## Results for crystals that contain tungsten: bulk modulus and formation energy

The following table holds the bulk modulus and formation energy of 8 crystals that contain tungsten. All values come from calculations with PBEsol in Quantum ESPRESSO.

```
crystal	structure	bulk modulus (GPa)	formation energy (eV/atom)
Ca2WMoO8	I-4	83	-2.65
WO3	P6/mmm	187	-2.16
TaWN	P4/nmm	346	-0.86
NbWCN	P4/mmm	356	-0.37
NbWC2	P4/mmm	357	-0.23
Ta7W	Im-3m	220	-0.01
Al3W2	I4/mmm	165	0.09
IrWGe2	Heusler	234	0.11
```

In this table the formation energy and the bulk modulus show no clear relation. Among the crystals, IrWGe2 reaches the highest formation energy with 0.11 eV/atom, while Ca2WMoO8 shows the lowest formation energy with -2.65 eV/atom.